# Computed electron affinity and minimum direct gap of films with (10-10) faces

This table holds calculated electron affinity and minimum direct gap for 8 films with (10-10) faces. The calculations used PBE0@PBE and were run in GPAW. For the structures, I used the result of a relaxation with PBE done before these runs.

| crystal | crystal structure | film | electron affinity (eV) | minimum direct gap (eV) |
|---|---|---|---|---|
| SiC(10-10) | P6_3mc | 8.0 Å, H-capped | 1.6 | 4.424 |
| ZnTe(10-10) | wurtzite | 11.3 Å | 3.0 | 3.092 |
| MgTe(10-10) | P6_3mc | 12.0 Å | 3.1 | 3.383 |
| GaP(10-10) | wurtzite | 6.7 Å | 3.2 | 3.050 |
| AlP(10-10) | wurtzite | 16.8 Å | 3.3 | 3.362 |
| GaN(10-10) | wurtzite | 8.4 Å | 3.6 | 3.343 |
| GaAs(10-10) | wurtzite | 17.5 Å | 3.7 | 1.898 |
| CdS(10-10) | wurtzite | 14.5 Å | 4.1 | 2.937 |

Crystals with a larger electron affinity mostly have a smaller minimum direct gap. Against this trend, AlP(10-10) has a minimum direct gap of 3.362 eV, which is larger than the 3.092 eV of ZnTe(10-10), although its electron affinity of 3.3 eV is larger than the 3.0 eV of ZnTe(10-10).

I found a further exception in GaN(10-10) and GaP(10-10). The electron affinity of GaN(10-10) is larger (3.6 eV versus 3.2 eV for GaP(10-10)), but its minimum direct gap is larger than that of GaP(10-10) (3.343 eV versus 3.050 eV). For the crystals that contain gallium, 3 in all, the mean minimum direct gap comes to 2.764 eV, against 3.440 eV for the remaining ones. The largest minimum direct gap in the table belongs to SiC(10-10) (4.424 eV), the smallest to GaAs(10-10) (1.898 eV).